The table holds calculated volume per atom and density. It covers 10 crystals that contain germanium. The method is PBEsol, and the program is VASP. Unlike the other columns, the mean atomic mass needs no calculation. It is fixed by the formula.

```
crystal	volume per atom (Å³)	density (g/cm³)	mean atomic mass (u)
ZnNi6Ge (P4/mmm)	10.947	9.29	61.27
Zn2WGeO6 (R3)	11.865	6.76	48.32
CoGe2 (I4/mcm)	13.541	8.35	68.06
IrRuGe (P6_3/mmc)	13.950	14.52	121.97
TiTaSi3Ge (C2)	14.450	7.39	64.28
Mg3Ge (P6_3/m)	20.366	2.97	36.39
CaCd3Ge (P4/nmm)	23.342	6.40	89.99
MgAg2GeSe4 (I-4)	25.222	5.17	78.57
Ba2SrCdSiGe4 (Cm)	25.892	5.65	88.14
Ge2Sn2Te3S (Pmmm)	26.699	6.20	99.69
```

- A larger volume per atom tends to go with a lower density.
- Compare Ge2Sn2Te3S with Mg3Ge. The volume per atom of Ge2Sn2Te3S, 26.699 Å³, is larger than the 20.366 Å³ of Mg3Ge. The density of Ge2Sn2Te3S, 6.20 g/cm³, is higher than the 2.97 g/cm³ of Mg3Ge. This goes against the tendency.
- The heavier atoms of Ge2Sn2Te3S account for its higher density. Its mean atomic mass is 99.69 u. The value for Mg3Ge is 36.39 u. This more than offsets the larger volume per atom of Ge2Sn2Te3S.
- The volume per atom ranges from 10.947 Å³ for ZnNi6Ge to 26.699 Å³ for Ge2Sn2Te3S.